# Formation energy and effective electron mass in a set of crystals of space group P3m1

All values in the table are calculated results: the formation energy and effective electron mass of 7 crystals of space group P3m1, obtained with optB88-vdW in CP2K.

```
crystal	formation energy (eV/atom)	electron mass (mₑ)
WMoSeS3	-0.973	0.628
Pb3I5Br	-1.111	0.495
AlInB2N4	-0.557	0.395
Si3Sn2C5	0.379	0.386
Si3Pb2C5	0.709	0.371
ZnPbSe2	-0.515	0.358
GaAlN2	-1.131	0.227
```

For these crystals, the effective electron mass does not follow the formation energy in any obvious way. Pb3I5Br (-1.111 eV/atom) and GaAlN2 (-1.131 eV/atom) hardly differ in formation energy. Their effective electron masses, however, are 0.495 mₑ and 0.227 mₑ. Looking at the effective electron mass, the two ends are WMoSeS3 (0.628 mₑ) and GaAlN2 (0.227 mₑ).